## Crystals of three elements: bulk moduli

Below you'll find bulk moduli for 7 crystals of three elements. These are calculated values (r2SCAN+D4, run in the unnamed code). The mean atomic mass doesn't come out of the calculations at all. It is fixed by the formula.

```
crystal,mean atomic mass (u),bulk modulus (GPa)
ZnAl2O4 (spinel),26.19,216
Ti4AlN3 (P6_3/mmc),32.56,215
CdAl2O4 (spinel),32.91,199
GaAsO4 (P3_121),34.77,38
HgCr2O4 (spinel),52.65,185
CuInS2 (chalcopyrite),60.62,76
TlMnCl3 (cubic perovskite),73.13,42
```

Broadly, the crystals with a higher bulk modulus are the ones with a lower mean atomic mass, though there are exceptions. A case that breaks the pattern is CuInS2. Its bulk modulus is higher than that of GaAsO4 (76 GPa vs. 38 GPa), and still its mean atomic mass is higher, 60.62 u against 34.77 u for GaAsO4. ZnAl2O4 has the highest bulk modulus in the table (216 GPa), and GaAsO4 has the lowest bulk modulus (38 GPa). For the 3 crystals that contain aluminium, the mean bulk modulus is 210 GPa. For all the others it is 85 GPa.